Computed reflectance at 589 nm and median optical transition energy for crystals of space group P4/mmm

This table gives calculated reflectance at 589 nm and median optical transition energy for 6 crystals of space group P4/mmm. The calculations used r2SCAN (shifted to the G0W0@HSE06 gap) and were run in VASP. The mean atomic mass is not a calculated result but follows directly from the chemical formula.

```
crystal    reflectance at 589 nm (%)  mean atomic mass (u)  median optical transition energy (eV)
ZrGe2SnO6                         22                    45                                   5.45
ZrSnPb2O6                         17                    72                                   7.29
HfSnPb2O6                         16                    81                                   7.55
TaAlPb2O6                         16                    72                                   7.99
LaYAl2O6                          11                    38                                  11.23
Sr2ZrSnO6                          9                    48                                  11.26
```

At 22 %, ZrGe2SnO6 has the highest reflectance at 589 nm in the table, and Sr2ZrSnO6, at 9 %, has the lowest. Crystals with a higher reflectance at 589 nm generally have a lower median optical transition energy.